This table contains 15 crystals of 5 elements. Their formation energy, mean nearest-neighbour distance and elastic constant C33 were computed in MACE with MACE-MPA-0+D3(BJ).

```
crystal         structure  formation energy (eV/atom)  mean nearest-neighbour distance (Å)  C33 (GPa)
LaTaSiGeO8          I-4m2                       -2.81                                 1.79     372.37
ZrHfSiGeO8            I-4                       -3.07                                 1.80     321.92
Ba2SrZrTi2O9        P-3m1                       -3.37                                 2.16     299.94
BaSrZrSnO6         P4/mmm                       -2.96                                 2.24     291.66
LuAl2CNO             R-3m                       -1.77                                 1.98     286.46
ZrSiGePbO8            I-4                       -2.34                                 1.81     238.99
MgTiCdSnO6             R3                       -2.38                                 2.01     227.23
LiTaNbAgO6             R3                       -2.41                                 1.99     200.74
Ba6Na2TaBiO12         R-3                       -2.62                                 2.27     147.22
Ba6Na2BiAsO12         R-3                       -2.36                                 2.23     138.25
ZrHfTiSiSe8           I-4                       -0.88                                 2.46     121.25
NaLiTaNbS6             R3                       -0.99                                 2.37      85.03
Ba2Ca2BiPS           I4mm                       -1.31                                 2.94      72.41
BaNa2MgN2O8           P-3                       -1.42                                 1.67      65.02
Al4In4Te2Se3S3       P3m1                       -0.51                                 2.56      46.64
```

The elastic constant C33 ranges from 46.64 GPa for Al4In4Te2Se3S3 to 372.37 GPa for LaTaSiGeO8. Crystals with a higher formation energy tend to have a lower elastic constant C33. Against the trend, a higher formation energy is found for LuAl2CNO than for Ba6Na2TaBiO12 (-1.77 eV/atom and -2.62 eV/atom), whereas the elastic constant C33 of LuAl2CNO is higher: 286.46 GPa, compared with 147.22 GPa.